# Films with (100) faces that contain antimony: computed surface energy and mean nearest-neighbour distance

This entry collects surface energy and mean nearest-neighbour distance of 9 films with (100) faces that contain antimony, each obtained with PBE in GPAW.

\begin{tabular}{lrrrr}
\hline
crystal & crystal structure & film & surface energy (J/m²) & mean nearest-neighbour distance (Å) \\
\hline
AlIn2Sb3(100) & I-4m2 & 4.6 Å & 0.341 & 2.7407 \\
GaIn2Sb3(100) & I-4m2 & 9.2 Å & 0.377 & 2.7731 \\
In2SbAs(100) & Pmn2\_1 & 6.8 Å & 0.417 & 2.7165 \\
GaIn2SbAs2(100) & Imm2 & 8.8 Å & 0.435 & 2.5853 \\
Al2Ga2InSb5(100) & Imm2 & 8.9 Å & 0.460 & 2.6954 \\
Ga3SbAs2(100) & I-4m2 & 6.3 Å & 0.536 & 2.5319 \\
AlGa2Sb2As(100) & Imm2 & 6.4 Å & 0.540 & 2.5896 \\
Ga5Sb2As3(100) & C2 & 18.8 Å & 0.715 & 2.5511 \\
CoSbS(100) & Pmn2\_1 & 9.1 Å & 1.046 & 2.2681 \\
\hline
\end{tabular}

Crystals with a higher surface energy mostly have a smaller mean nearest-neighbour distance, though not without exception. GaIn2Sb3(100) and AlIn2Sb3(100) go against this tendency: GaIn2Sb3(100) has the higher surface energy (0.377 J/m² against 0.341 J/m²), yet its mean nearest-neighbour distance is larger (2.7731 Å against 2.7407 Å). Among these crystals, the largest mean nearest-neighbour distance belongs to GaIn2Sb3(100) and the smallest mean nearest-neighbour distance to CoSbS(100).